A table of crystals of space group P-1 with their formation energy, mean nearest-neighbour distance and density

For 7 crystals of space group P-1, the formation energy, mean nearest-neighbour distance and density were calculated with PET-MAD-S 1.6, using UPET, and are collected in the table that follows. The column of mean atomic masses is derived from the formulas and not from the calculations.

| crystal | formation energy (eV/atom) | mean nearest-neighbour distance (Å) | density (g/cm³) | mean atomic mass (u) |
|---|---|---|---|---|
| Cs2SiTe4 | −0.7824 | 2.8977 | 4.3 | 115 |
| Hf2NbVN4 | −1.5745 | 2.1372 | 10.7 | 70 |
| La3SiI5 | −1.6263 | 3.0295 | 4.8 | 120 |
| AgPbF6 | −1.7726 | 2.0693 | 5.7 | 54 |
| AgGeF6 | −2.1215 | 1.8401 | 4.7 | 37 |
| AgSnF6 | −2.1399 | 1.9929 | 4.8 | 43 |
| AgSiF6 | −2.5705 | 1.7459 | 4.3 | 31 |

Without a single exception, the crystals stand in the same order whether arranged by mean atomic mass or by mean nearest-neighbour distance. Of the crystals in the table, La3SiI5 has the largest mean nearest-neighbour distance, at 3.0295 Å, and AgSiF6 the smallest, at 1.7459 Å.